## Maximum zone-centre phonon frequency without LO shift, mean nearest-neighbour distance and minimum optical phonon frequency of crystals of two elements, calculated values

This entry collects the maximum zone-centre phonon frequency without LO shift, mean nearest-neighbour distance and minimum optical phonon frequency of 18 crystals of two elements. The values are results of MACE-MPA-0 calculations performed with MACE.

<table>
<tr><th>crystal</th><th>max. phonon at Γ, no LO shift (cm⁻¹)</th><th>mean nearest-neighbour distance (Å)</th><th>min. optical phonon at Γ (cm⁻¹)</th></tr>
<tr><td>HfB2 (P6/mmm)</td><td>720</td><td>2.0527</td><td>364</td></tr>
<tr><td>NiCu3 (I4/mmm)</td><td>244</td><td>2.5456</td><td>164</td></tr>
<tr><td>TaW (Cmmm)</td><td>180</td><td>2.7907</td><td>130</td></tr>
<tr><td>CoGe (P2_13)</td><td>277</td><td>2.3896</td><td>128</td></tr>
<tr><td>RhRu3 (P-6m2)</td><td>228</td><td>2.6566</td><td>127</td></tr>
<tr><td>Li3P (P6_3/mmc)</td><td>438</td><td>2.4851</td><td>125</td></tr>
<tr><td>Al3Co (P-3m1)</td><td>280</td><td>2.5195</td><td>100</td></tr>
<tr><td>Pt2W (Immm)</td><td>156</td><td>2.7498</td><td>87</td></tr>
<tr><td>Pd3Se2 (R32)</td><td>141</td><td>2.5539</td><td>84</td></tr>
<tr><td>Cr2Mo5 (Fmmm)</td><td>266</td><td>2.6065</td><td>67</td></tr>
<tr><td>ZrSe2 (I-42d)</td><td>221</td><td>2.5516</td><td>37</td></tr>
<tr><td>Ba3C (P6_3/mcm)</td><td>323</td><td>2.8277</td><td>34</td></tr>
<tr><td>BaI2 (Pnma)</td><td>105</td><td>3.5438</td><td>19</td></tr>
<tr><td>Hf3Pt (Pm-3n)</td><td>134</td><td>2.7796</td><td>16</td></tr>
<tr><td>ZnSb2 (Pa-3)</td><td>153</td><td>2.7934</td><td>11</td></tr>
<tr><td>MgNb2 (P6_3/mmc)</td><td>326</td><td>2.7672</td><td>-39</td></tr>
<tr><td>Ba3Sb (Fm-3m)</td><td>45</td><td>3.8197</td><td>-50</td></tr>
<tr><td>Pt7Si4 (P-6m2)</td><td>394</td><td>2.4501</td><td>-123</td></tr>
</table>

As a rule, the maximum zone-centre phonon frequency without LO shift and the mean nearest-neighbour distance move in opposite directions in this table, although individual crystals may depart from this. Compare Ba3C and Pd3Se2: the maximum zone-centre phonon frequency without LO shift is higher for Ba3C (323 cm⁻¹ against 141 cm⁻¹), whereas the mean nearest-neighbour distance of Ba3C is larger (2.8277 Å against 2.5539 Å). This does not follow the tendency. The largest mean nearest-neighbour distance in the table belongs to Ba3Sb (3.8197 Å). The smallest is that of HfB2 (2.0527 Å).

Where a phonon frequency in the table carries a negative sign, the frequency is in fact imaginary. The structure is then unstable in the form considered.